The table lists the substitution energy and maximum gap near the Fermi level of 11 point defects in crystals that contain indium. All values were calculated with r2SCAN+D3(BJ) in VASP.

| crystal | crystal structure | defect | substitution energy (eV) | max. gap near the Fermi level (eV) |
|---|---|---|---|---|
| Ga3InSe4 | P3m1 | Bi-doped, cell of 32 atoms | 2.285 | 0.783 |
| GaIn2Se3 | P1 | Ge-doped, cell of 36 atoms | 1.815 | 0.585 |
| GaInTeSe | R3m | Bi-doped, cell of 28 atoms | 1.452 | 0.649 |
| GaIn3Se3S | P3m1 | Pb-doped, cell of 32 atoms | 1.394 | 0.235 |
| InBi3Se6 | Cm | Si-doped, cell of 30 atoms | 0.944 | 0.329 |
| InSe | R3m | Cd-doped, cell of 28 atoms | 0.888 | 0.616 |
| Zn2In2S5 | R3m | Br-doped, cell of 36 atoms | 0.736 | 0.459 |
| InSiTe3 | P-31m | Cd-doped, cell of 30 atoms | 0.684 | 0.586 |
| ZnIn2S4 | P6_3mc | Ga-doped, cell of 42 atoms | 0.197 | 0.374 |
| InSbTe2S | R3m | Se-doped, cell of 35 atoms | −0.189 | 0.467 |
| InSbS | C2/m | O-doped, cell of 36 atoms | −0.950 | 1.066 |

In this table, no clear relation is seen between substitution energy and maximum gap near the Fermi level.

Only neutral defects are treated here. Their energies assume that atoms are exchanged with the pure elements.